### Calculated density, band gap and formation energy for crystals of space group P1

The following table gives calculated values of density, band gap and formation energy for 19 crystals of space group P1. All calculations used PBEsol and were run in VASP 6.6.1.

```json
[
  {"crystal": "TaNbV2O10", "density (g/cm³)": 4.9, "band gap (eV)": 1.6, "formation energy (eV/atom)": -2.565},
  {"crystal": "SiGeO4", "density (g/cm³)": 2.9, "band gap (eV)": 4.2, "formation energy (eV/atom)": -2.279},
  {"crystal": "MgZn2CdO4", "density (g/cm³)": 5.1, "band gap (eV)": 0.7, "formation energy (eV/atom)": -1.629},
  {"crystal": "SiGeC2O8", "density (g/cm³)": 2.8, "band gap (eV)": 4.7, "formation energy (eV/atom)": -1.610},
  {"crystal": "Li3AlGa2S3O3", "density (g/cm³)": 3.5, "band gap (eV)": 2.4, "formation energy (eV/atom)": -1.599},
  {"crystal": "Mg4Hf2SiGeN8", "density (g/cm³)": 5.5, "band gap (eV)": 2.7, "formation energy (eV/atom)": -1.146},
  {"crystal": "TiGe3N4O2", "density (g/cm³)": 4.0, "band gap (eV)": 2.9, "formation energy (eV/atom)": -0.953},
  {"crystal": "Mg3CdSi2Ge2N8", "density (g/cm³)": 4.5, "band gap (eV)": 2.4, "formation energy (eV/atom)": -0.853},
  {"crystal": "Al3Pd2Pt2Ge", "density (g/cm³)": 10.8, "band gap (eV)": 0.0, "formation energy (eV/atom)": -0.851},
  {"crystal": "Al2GaInSe6", "density (g/cm³)": 4.6, "band gap (eV)": 1.3, "formation energy (eV/atom)": -0.661},
  {"crystal": "Ga2CuAgSe4", "density (g/cm³)": 5.6, "band gap (eV)": 0.0, "formation energy (eV/atom)": -0.379},
  {"crystal": "Al3GaIn4As4P4", "density (g/cm³)": 4.5, "band gap (eV)": 0.9, "formation energy (eV/atom)": -0.317},
  {"crystal": "HfW3Se8", "density (g/cm³)": 9.7, "band gap (eV)": 0.0, "formation energy (eV/atom)": -0.304},
  {"crystal": "Ga4In2As3P3", "density (g/cm³)": 5.0, "band gap (eV)": 0.6, "formation energy (eV/atom)": -0.287},
  {"crystal": "AlIn4SbAsP3", "density (g/cm³)": 4.9, "band gap (eV)": 0.6, "formation energy (eV/atom)": -0.217},
  {"crystal": "Al4B4Sb2AsP5", "density (g/cm³)": 3.7, "band gap (eV)": 0.0, "formation energy (eV/atom)": -0.070},
  {"crystal": "ZnBePb2As4", "density (g/cm³)": 6.6, "band gap (eV)": 0.0, "formation energy (eV/atom)": 0.031},
  {"crystal": "Si10Ge5Pb", "density (g/cm³)": 4.1, "band gap (eV)": 0.2, "formation energy (eV/atom)": 0.087},
  {"crystal": "MnReSb8", "density (g/cm³)": 7.9, "band gap (eV)": 0.0, "formation energy (eV/atom)": 0.145}
]
```

The density is highest for Al3Pd2Pt2Ge and lowest for SiGeC2O8, at 10.8 g/cm³ and 2.8 g/cm³ respectively. In general, the higher the density, the smaller the band gap, although the trend is not strict. The trend does not hold for every pair. Mg4Hf2SiGeN8 has the higher density (5.5 g/cm³ against 3.7 g/cm³), yet its band gap is larger than that of Al4B4Sb2AsP5 (2.7 eV against 0.0 eV). Split the table into the 6 crystals that contain oxygen and the rest. The mean density is 3.9 g/cm³ for the first group and 6.0 g/cm³ for the second.

Calculations of this type do not establish that all of these crystals can be made, and some have never been more than a model.